The table lists the lattice parameter a, density, minimum optical phonon frequency and electronic permittivity of 7 crystals of space group P4/nmm, calculated with PBE+D3(BJ) in Quantum ESPRESSO.

```
crystal,a (Å),density (g/cm³),min. optical phonon at Γ (cm⁻¹),electronic relative permittivity
LuIO,3.809,8.021,52.53,5.0
BiBrO,3.935,8.076,63.91,6.7
LaIO,4.147,6.059,64.52,5.0
SrHI,4.298,4.796,68.55,4.6
SrHBr,4.192,4.429,87.64,4.0
SrHCl,4.070,3.607,100.77,3.6
LiHO,3.503,1.588,289.13,2.3
```

Where the density was higher, the electronic permittivity was usually higher too. Of all entries, the electronic permittivity was highest for BiBrO (6.7) and lowest for LiHO (2.3).